The table lists the calculated shear modulus, elastic constant C13 and bulk modulus of 14 crystals that contain silicon, obtained with PET-MAD-S 1.6 in UPET.

| crystal | shear modulus (GPa) | C13 (GPa) | bulk modulus (GPa) |
|---|---|---|---|
| SiGe3Pb2 (P3m1) | 24.07 | 33 | 51 |
| Ti2Pt2SiGe (R3m) | 68.69 | 112 | 168 |
| Be2SiSnAs4 (I-4) | 48.97 | 47 | 70 |
| Si2Ge2PbC (P3m1) | 46.77 | 37 | 79 |
| La2Pd3IrSi4 (P4mm) | 42.43 | 99 | 116 |
| HfTiSi (P6_3/mmc) | 71.10 | 68 | 127 |
| Ga3Pd4Si (R3) | 48.67 | 106 | 139 |
| Y5Si3Ge (P6_3/mcm) | 42.09 | 30 | 63 |
| ZrTaSi2 (R-3m) | 54.79 | 122 | 139 |
| Na2CdSiS4 (I-42m) | 8.82 | 30 | 42 |
| TaWSi2Ge2 (P4mm) | 143.48 | 84 | 167 |
| NaSr2SiI (P4mm) | 9.64 | 1 | 17 |
| LaYSi (I4/mmm) | 27.68 | 46 | 69 |
| NaSr2SiBr (P4mm) | 9.10 | 0 | 15 |

As a tendency, a higher bulk modulus is found together with a higher elastic constant C13. Against this tendency, Ga3Pd4Si has a higher elastic constant C13 than TaWSi2Ge2 (106 GPa and 84 GPa) and still a lower bulk modulus (139 GPa and 167 GPa). Among these crystals, ZrTaSi2 has the highest elastic constant C13, at 122 GPa, and NaSr2SiBr the lowest elastic constant C13, at 0 GPa.